# Density of states near the Fermi level and work function for films that contain iridium

We calculated the density of states near the Fermi level and work function of 8 films that contain iridium at the r2SCAN level with VASP 6.6.1. The values are listed in the table below. Structural relaxation had been carried out with PBEsol before the present calculations.

```
crystal	crystal structure	film	DOS within 0.2 eV of the Fermi level (states/eV per atom)	work function (eV)
IrO2(100)	rutile	4.5 Å	0.9	6.15
IrRu(110)	P4/mmm	5.7 Å	1.4	5.18
IrSi(100)	Pnma	8.3 Å	0.6	5.07
AlIr(110)	CsCl type	4.2 Å	0.7	5.05
Rh2IrSn(100)	I4/mmm	7.9 Å	0.8	4.88
IrTe2(100)	C2/m	10.0 Å	0.4	4.85
Al4Cu5Ir(010)	C2/m	6.0 Å	0.4	4.72
IrSn(10-10)	NiAs type	6.9 Å	0.4	4.46
```

There is a broad tendency for the density of states near the Fermi level to increase with the work function: entries with a larger work function mostly show a higher density of states near the Fermi level. The trend does not hold for IrSi(100) and Rh2IrSn(100). The work function is larger for IrSi(100) (5.07 eV) than for Rh2IrSn(100) (4.88 eV), but the density of states near the Fermi level of IrSi(100), 0.6 states/eV per atom, is lower than the 0.8 states/eV per atom of Rh2IrSn(100). The values of work function span the interval between 4.46 eV, for IrSn(10-10), and 6.15 eV, for IrO2(100).